## Minimum direct gap, electron affinity and ionisation energy of films with (100) faces that contain selenium

We consider 6 films with (100) faces that contain selenium. Their minimum direct gap, electron affinity and ionisation energy were calculated at the HSE06 level with VASP and are listed in the table. Prior to these calculations, the structures were relaxed with PBEsol.

| crystal | crystal structure | film | minimum direct gap (eV) | electron affinity (eV) | ionisation energy (eV) |
|---|---|---|---|---|---|
| Mg3TeSeS(100) | Imm2 | 6.4 Å | 3.0 | 3.0 | 5.991 |
| Cd3Te2Se(100) | I-4m2 | 6.7 Å | 2.2 | 3.6 | 5.773 |
| Pb2SeS(100) | Pmn2_1 | 8.6 Å | 1.7 | 3.3 | 4.873 |
| GePbSeS(100) | Pmn2_1 | 6.1 Å | 1.4 | 3.8 | 4.637 |
| HgGeSe2(100) | Pmn2_1 | 9.8 Å | 1.1 | 4.9 | 5.726 |
| PdSeS(100) | Pca2_1 | 11.5 Å | 1.0 | 4.6 | 5.156 |

The electron affinity and the minimum direct gap broadly move in opposite directions: a larger electron affinity usually goes with a smaller minimum direct gap. Compared with Pb2SeS(100), Cd3Te2Se(100) has a larger electron affinity (3.6 eV versus 3.3 eV) but a minimum direct gap that is larger (2.2 eV versus 1.7 eV), contrary to the general tendency. Among these crystals, HgGeSe2(100) has the largest electron affinity, 4.9 eV, and Mg3TeSeS(100) the smallest, 3.0 eV.